Point defects in crystals that contain boron: distance to the site's neighbours, change in volume per atom and substitution energy

This table summarizes distance to the site's neighbours, change in volume per atom and substitution energy of 14 point defects in crystals that contain boron, as computed at the PET-OMat-S level with UPET.

| crystal | crystal structure | defect | mean distance to neighbours (Å) | change in volume (%) | substitution energy (eV) |
|---|---|---|---|---|---|
| BN | zinc blende | P-doped, cell of 54 atoms | 1.77 | 3.420 | 6.8 |
| ThWB4 | Cmmm | Ba-doped, cell of 24 atoms | 2.98 | 2.238 | 3.8 |
| YB6 | Pm-3m | Ga-doped, cell of 28 atoms | 2.02 | 6.672 | 3.3 |
| Na3BP2 | P2_1/c | Ge-doped, cell of 24 atoms | 1.94 | 1.664 | 1.9 |
| RbMgBO3 | P6_3/mmc | Si-doped, cell of 36 atoms | 1.64 | 3.498 | 1.4 |
| CoMo3B3 | Cmcm | Pd-doped, cell of 42 atoms | 2.16 | 1.338 | 1.4 |
| B5Sb2AsP2 | R3m | Bi-doped, cell of 30 atoms | 2.29 | 0.978 | 1.3 |
| YCo4B | P6/mmm | La-doped, cell of 36 atoms | 3.16 | 1.047 | 0.5 |
| B3PN2 | P3m1 | S-doped, cell of 24 atoms | 1.87 | −0.203 | 0.5 |
| SrB6 | Pm-3m | Ca-doped, cell of 56 atoms | 3.07 | −0.406 | 0.3 |
| MgFeB4 | P6/mmm | Mn-doped, cell of 24 atoms | 2.40 | −2.879 | 0.1 |
| Fe2B | I4/mcm | Mn-doped, cell of 24 atoms | 2.49 | 0.191 | 0.0 |
| Be2B | antifluorite | Si-doped, cell of 48 atoms | 2.01 | 1.100 | −0.9 |
| BaGeB2O6 | R-3 | Al-doped, cell of 70 atoms | 1.93 | −0.216 | −2.8 |

The highest substitution energy in the table belongs to P-doped BN (6.8 eV), the lowest to Al-doped BaGeB2O6 (−2.8 eV). Crystals with a larger change in volume per atom tend to have a higher substitution energy as well. This does not hold for Si-doped Be2B and S-doped B3PN2: Si-doped Be2B has the larger change in volume per atom (1.100 % against −0.203 %), but its substitution energy is lower (−0.9 eV against 0.5 eV). An additional deviation involves Ga-doped YB6 and P-doped BN. Despite a larger change in volume per atom of 6.672 % against 3.420 % for P-doped BN, Ga-doped YB6 has a substitution energy of 3.3 eV, which is lower than the value of 6.8 eV for P-doped BN. Here the defects carry no charge, and their energies assume atoms are exchanged with the pure elements.